Films with (010) faces: density of states near the Fermi level and work function

This table holds calculated density of states near the Fermi level and work function for 8 films with (010) faces. The method is PBE, the program SIESTA 5.4.2. The structures were relaxed beforehand with PBEsol.

| crystal | crystal structure | film | DOS within 0.2 eV of the Fermi level (states/eV per atom) | work function (eV) |
|---|---|---|---|---|
| CuSe2(010) | Pnnm | 6.1 Å | 0.52 | 5.10 |
| TiNbO4(010) | Cmmm | 6.8 Å | 0.68 | 4.13 |
| TiMo3CN(010) | Imm2 | 4.2 Å | 0.66 | 3.67 |
| Co2Pd4Si3(010) | Amm2 | 5.2 Å | 0.71 | 4.58 |
| PdSe2(010) | Pa-3 | 12.7 Å | 0.46 | 4.90 |
| TiSi2(010) | Fddd | 6.1 Å | 0.62 | 4.54 |
| TiIrSi2(010) | P2_1/m | 6.0 Å | 0.67 | 4.48 |
| LaAu(010) | Cmcm | 11.4 Å | 1.03 | 1.92 |

The highest density of states near the Fermi level in the table belongs to LaAu(010), 1.03 states/eV per atom, the lowest to PdSe2(010), 0.46 states/eV per atom. As a rule, where the density of states near the Fermi level is higher, the work function is smaller. One exception is Co2Pd4Si3(010). Its density of states near the Fermi level is higher than that of TiMo3CN(010), 0.71 states/eV per atom against 0.66 states/eV per atom, but its work function is larger, 4.58 eV against 3.67 eV.